# Density, maximum zone-centre phonon frequency without LO shift and minimum optical phonon frequency for a set of crystals of four elements

For this report I calculated the density, maximum zone-centre phonon frequency without LO shift and minimum optical phonon frequency of 6 crystals of four elements, using PW91 in SIESTA, and the results are gathered in the table below.

```json
[
  {"crystal": "Ba2SrHf3O9 (P4/mmm)", "density (g/cm³)": 7.9, "max. phonon at Γ, no LO shift (cm⁻¹)": 758, "min. optical phonon at Γ (cm⁻¹)": 47},
  {"crystal": "GaInSbP (R3m)", "density (g/cm³)": 4.9, "max. phonon at Γ, no LO shift (cm⁻¹)": 319, "min. optical phonon at Γ (cm⁻¹)": 49},
  {"crystal": "ZnCdSeS (P3m1)", "density (g/cm³)": 4.8, "max. phonon at Γ, no LO shift (cm⁻¹)": 287, "min. optical phonon at Γ (cm⁻¹)": 51},
  {"crystal": "KHfPBr2 (P-6m2)", "density (g/cm³)": 4.3, "max. phonon at Γ, no LO shift (cm⁻¹)": 310, "min. optical phonon at Γ (cm⁻¹)": 54},
  {"crystal": "Mg3TeSeS (P3m1)", "density (g/cm³)": 3.0, "max. phonon at Γ, no LO shift (cm⁻¹)": 345, "min. optical phonon at Γ (cm⁻¹)": 68},
  {"crystal": "CaLiAlF6 (P312)", "density (g/cm³)": 2.9, "max. phonon at Γ, no LO shift (cm⁻¹)": 556, "min. optical phonon at Γ (cm⁻¹)": 122}
]
```

Looking at the density, the two ends of the range are Ba2SrHf3O9 at 7.9 g/cm³ and CaLiAlF6 at 2.9 g/cm³. Sorting the crystals by density gives exactly the reverse of the order by minimum optical phonon frequency, with no exceptions.